Overview of maximum zone-centre phonon frequency without LO shift, mean nearest-neighbour distance and band gap in crystals that contain oxygen

Below are the maximum zone-centre phonon frequency without LO shift, mean nearest-neighbour distance and band gap of 7 crystals that contain oxygen. All values were calculated with PBEsol using VASP 6.6.1.

```json
[
  {"crystal": "Sr2PdO3 (Immm)", "max. phonon at Γ, no LO shift (cm⁻¹)": 648, "mean nearest-neighbour distance (Å)": 2.1571, "band gap (eV)": 0.173},
  {"crystal": "In2O3 (C2/c)", "max. phonon at Γ, no LO shift (cm⁻¹)": 658, "mean nearest-neighbour distance (Å)": 2.0867, "band gap (eV)": 1.206},
  {"crystal": "BaCaTi2O6 (P4mm)", "max. phonon at Γ, no LO shift (cm⁻¹)": 805, "mean nearest-neighbour distance (Å)": 2.0580, "band gap (eV)": 1.739},
  {"crystal": "CaCuO2 (P4/mmm)", "max. phonon at Γ, no LO shift (cm⁻¹)": 603, "mean nearest-neighbour distance (Å)": 2.0536, "band gap (eV)": 0.000},
  {"crystal": "Ca2ScNbO6 (Pmm2)", "max. phonon at Γ, no LO shift (cm⁻¹)": 794, "mean nearest-neighbour distance (Å)": 2.0069, "band gap (eV)": 2.441},
  {"crystal": "Zr2HfTiO8 (C222)", "max. phonon at Γ, no LO shift (cm⁻¹)": 812, "mean nearest-neighbour distance (Å)": 2.0050, "band gap (eV)": 2.991},
  {"crystal": "GaInCu2O4 (P2/m)", "max. phonon at Γ, no LO shift (cm⁻¹)": 679, "mean nearest-neighbour distance (Å)": 1.8921, "band gap (eV)": 0.549}
]
```

Crystals with a higher maximum zone-centre phonon frequency without LO shift mostly have a larger band gap as well. Against the tendency, BaCaTi2O6 has a higher maximum zone-centre phonon frequency without LO shift than Ca2ScNbO6 (805 cm⁻¹ against 794 cm⁻¹) and still a band gap that is smaller, 1.739 eV against 2.441 eV.

The largest band gap in the table belongs to Zr2HfTiO8 (2.991 eV), the smallest to CaCuO2 (0.000 eV). For BaCaTi2O6, maximum zone-centre phonon frequency without LO shift is 805 cm⁻¹ and band gap is 1.739 eV. For Zr2HfTiO8, maximum zone-centre phonon frequency without LO shift is nearly the same at 812 cm⁻¹, while band gap is clearly different at 2.991 eV.